The table below lists 14 point defects in crystals that contain platinum with their change in volume per atom and density of states near the Fermi level, all calculated with r2SCAN in VASP.

| crystal | crystal structure | defect | change in volume (%) | DOS within 0.4 eV of the Fermi level (states/eV per atom) |
|---|---|---|---|---|
| Pt4SiGe3 | Pm | 25% Ag | 3.7 | 0.308 |
| TiPt6Si2 | P-6 | Sb-doped, cell of 27 atoms | 3.1 | 0.276 |
| Ni3PtSi4 | Pm | 8.33% Au | 2.4 | 0.282 |
| Cu4Ag3Pt | Pmm2 | 12.5% Pd | 1.8 | 0.309 |
| TiPt8 | I4/mmm | 12.5% Au | 1.7 | 0.776 |
| Pt3IrSi4 | Pm | 16.7% Ga | 1.2 | 0.231 |
| PdPtSi | I-4m2 | Al-doped, cell of 24 atoms | 0.4 | 0.358 |
| CuPt7 | Fm-3m | Zn-doped, cell of 32 atoms | 0.3 | 1.063 |
| Al6CuPt | P4/mmm | Ga-doped, cell of 32 atoms | 0.2 | 0.336 |
| HgPt3 | Cu3Au type | Au-doped, cell of 32 atoms | -0.5 | 0.851 |
| SrPt2 | cubic Laves | Y-doped, cell of 24 atoms | -0.8 | 0.550 |
| PtBi2 | P31m | In-doped, cell of 27 atoms | -0.9 | 0.396 |
| PtRu5 | Pmmn | 10% Ni | -1.4 | 1.012 |
| Pt5Rh3 | I4/mmm | 20% Zn | -2.0 | 1.038 |

The change in volume per atom and the density of states near the Fermi level tend to move in opposite directions in this table. Compare TiPt8 with 12.5% Au with Ga-doped Al6CuPt: at 1.7 % against 0.2 %, the change in volume per atom of TiPt8 with 12.5% Au is larger, while its density of states near the Fermi level of 0.776 states/eV per atom is higher than the 0.336 states/eV per atom of Ga-doped Al6CuPt. The same happens with Zn-doped CuPt7 and In-doped PtBi2. Although Zn-doped CuPt7 has the larger change in volume per atom, 0.3 % against -0.9 %, its density of states near the Fermi level of 1.063 states/eV per atom is higher than that of In-doped PtBi2, which is 0.396 states/eV per atom. The 5 crystals that contain silicon have a mean change in volume per atom of 2.2 %, against -0.2 % for the rest. The change in volume per atom ranges from -2.0 % for Pt5Rh3 with 20% Zn up to 3.7 % for Pt4SiGe3 with 25% Ag.